For this part of the report we calculated the density, volume per atom, formation energy and band gap of 7 crystals of space group Cmcm that contain selenium using rev-vdW-DF2 in VASP, and the results are collected in the table.

\begin{tabular}{lrrrr}
\hline
crystal & density (g/cm³) & volume per atom (Å³) & formation energy (eV/atom) & band gap (eV) \\
\hline
Pb3SeO6 & 6.8 & 19.4 & -1.1050 & 1.77 \\
PbSe & 8.3 & 28.7 & -0.5288 & 0.73 \\
CuBiSeCl2 & 6.1 & 23.1 & -0.6705 & 0.72 \\
CdSe & 6.3 & 25.2 & -0.3849 & 0.00 \\
Ti2TeSeC & 4.9 & 21.2 & -0.5839 & 0.00 \\
TiSe5 & 5.1 & 24.2 & -0.5873 & 0.00 \\
MnSeO4 & 4.2 & 13.1 & -1.0066 & 0.00 \\
\hline
\end{tabular}

Most of the time, the crystals whose band gap is larger are also the ones whose density is higher. Pb3SeO6 and PbSe depart from this pattern. The band gap is larger for Pb3SeO6 (1.77 eV) than for PbSe (0.73 eV), yet the density of Pb3SeO6, at 6.8 g/cm³, is lower than the 8.3 g/cm³ found for PbSe.